# Minimum direct gap and effective electron mass for a set of crystals of four elements

The values of minimum direct gap and effective electron mass below were calculated, not measured. They cover 10 crystals of four elements and were obtained with LDA in FLEUR. The crystal structures were relaxed beforehand with PBEsol. No calculation was needed for the mean atomic mass. The formula gives it.

| crystal | structure | minimum direct gap (eV) | mean atomic mass (u) | electron mass (mₑ) |
|---|---|---|---|---|
| Al3BAs2P2 | P3m1 | 0.588 | 37.94 | 0.162 |
| Li2Mg2PN | R3m | 0.604 | 17.91 | 0.188 |
| BaCdAsF | P4/nmm | 0.835 | 85.92 | 0.241 |
| SrCaAsI | Pmm2 | 0.933 | 82.38 | 0.254 |
| Sr2TiPbO6 | P4/mmm | 1.133 | 52.63 | 0.212 |
| InGaZnO4 | R3m | 1.211 | 44.85 | 0.192 |
| LaNbPb2O6 | Fm-3m | 1.536 | 74.22 | 0.280 |
| Sc2Al2InN5 | R-3m | 2.218 | 32.87 | 0.534 |
| NaTi2BiO6 | P4/mmm | 2.283 | 42.37 | 0.666 |
| SrLaInO4 | I4mm | 3.615 | 57.91 | 0.727 |

Of all entries, SrLaInO4 has the largest minimum direct gap (3.615 eV). Al3BAs2P2 has the smallest (0.588 eV). Sorting by the effective electron mass roughly sorts the crystals by the minimum direct gap as well, in the same direction. One exception involves BaCdAsF and InGaZnO4. Of the two, BaCdAsF has the larger effective electron mass, 0.241 mₑ to 0.192 mₑ. Its minimum direct gap, at 0.835 eV, is smaller than the 1.211 eV of InGaZnO4.